## Computed minimum direct gaps for a set of crystals that contain silicon

The table lists the minimum direct gaps of 9 crystals that contain silicon, which I calculated with HSE06@PBE in GPAW. I used structures that had been relaxed beforehand with PBE. The mean atomic mass is not a calculated result but follows from the formula.

<table>
<tr><th>crystal</th><th>structure</th><th>minimum direct gap (eV)</th><th>mean atomic mass (u)</th></tr>
<tr><td>Ba2AgSi3</td><td>Fddd</td><td>0.2</td><td>77.8</td></tr>
<tr><td>ZnAg2SiSe4</td><td>I-4</td><td>1.7</td><td>78.1</td></tr>
<tr><td>Si9Ge</td><td>I-4</td><td>1.8</td><td>32.5</td></tr>
<tr><td>Y2Si3P4O3</td><td>P-42_1m</td><td>2.4</td><td>36.2</td></tr>
<tr><td>SiSb2O7</td><td>P6_3/m</td><td>3.5</td><td>38.4</td></tr>
<tr><td>Si4GeSnN8</td><td>R3m</td><td>3.5</td><td>29.7</td></tr>
<tr><td>SiCO4</td><td>P-3m1</td><td>3.7</td><td>17.3</td></tr>
<tr><td>Zn2SiSnO6</td><td>R3</td><td>4.0</td><td>37.4</td></tr>
<tr><td>Si3SnO8</td><td>P3m1</td><td>5.0</td><td>27.6</td></tr>
</table>

Of all entries, Si3SnO8 shows the largest minimum direct gap, at 5.0 eV, while the smallest minimum direct gap belongs to Ba2AgSi3, at 0.2 eV. The mean atomic mass and the minimum direct gap tend to run against each other: a higher mean atomic mass mostly comes with a smaller minimum direct gap. One exception is SiSb2O7: its mean atomic mass is higher than that of Si9Ge (38.4 u against 32.5 u), yet its minimum direct gap is larger (3.5 eV against 1.8 eV). Taking the 3 crystals that contain tin separately, I get a mean minimum direct gap of 4.2 eV. The other crystals average 2.2 eV.